The table lists the Debye temperature and elastic constant C13 of 8 crystals of space group I4_1/amd. All values were calculated with SevenNet-0 in SevenNet 0.13.0.

| crystal | elastic Debye temperature (K) | C13 (GPa) |
|---|---|---|
| ZrSiS4 | 343.9 | 67 |
| SnO2 | 360.7 | 106 |
| HfNbO4 | 443.5 | 128 |
| HfO2 | 335.7 | 133 |
| ZrSiO4 | 666.1 | 136 |
| TiO2 | 533.0 | 139 |
| SnSiO4 | 613.2 | 141 |
| BSbO4 | 692.2 | 145 |

The Debye temperature and the elastic constant C13 tend to rise together. There may be exceptions. Not every pair follows the trend. For SnO2, the Debye temperature is 360.7 K and the elastic constant C13 is 106 GPa. For HfO2, they are 335.7 K and 133 GPa. So SnO2 has the higher Debye temperature but the lower elastic constant C13. The highest elastic constant C13 in the table belongs to BSbO4, at 145 GPa. The lowest belongs to ZrSiS4, at 67 GPa.